Results for crystals with the Heusler structure: Fermi velocity, mean nearest-neighbour distance and density of states near the Fermi level

For 15 crystals with the Heusler structure, we calculated the Fermi velocity, mean nearest-neighbour distance and density of states near the Fermi level with LDA, using Quantum ESPRESSO. The results are collected in the following table. The mean atomic mass in the table is not a calculated result. It follows directly from the formula.

```
crystal	mean Fermi velocity (×10⁵ m/s)	mean nearest-neighbour distance (Å)	DOS within 0.2 eV of the Fermi level (states/eV per atom)	mean atomic mass (u)
LiIn2Ru	6.63	2.750	0.48	84.4
TiGaNi2	2.88	2.489	0.81	58.7
TiInAu2	3.96	2.812	0.59	139.2
ScGaPd2	6.26	2.697	0.48	81.9
MnFe2Si	1.35	2.368	1.01	48.7
LiAl2Pt	10.07	2.592	0.24	64.0
TiInAg2	3.87	2.800	0.57	94.6
CdCu2Pb	11.22	2.793	0.31	111.7
LiGa2Ru	7.33	2.562	0.40	61.9
HfAlCu2	7.79	2.627	0.29	83.1
MnCrGe2	3.09	2.514	0.78	63.0
Li2AuPd	11.01	2.542	0.21	79.3
Mo2SiGe	4.53	2.629	1.11	73.2
TiInRh2	2.47	2.683	0.91	92.1
TiInCu2	4.55	2.637	0.47	72.4
```

Crystals with a larger mean nearest-neighbour distance mostly have a higher mean atomic mass as well. LiAl2Pt and Li2AuPd go against this tendency. With a mean nearest-neighbour distance of 2.592 Å, LiAl2Pt is above Li2AuPd (2.542 Å), while the mean atomic mass of LiAl2Pt, 64.0 u, is lower than that of Li2AuPd, 79.3 u. The series TiInCu2 2.637 Å, TiInAg2 2.800 Å, TiInAu2 2.812 Å shows a steady rise in the mean nearest-neighbour distance as the element moves down the group.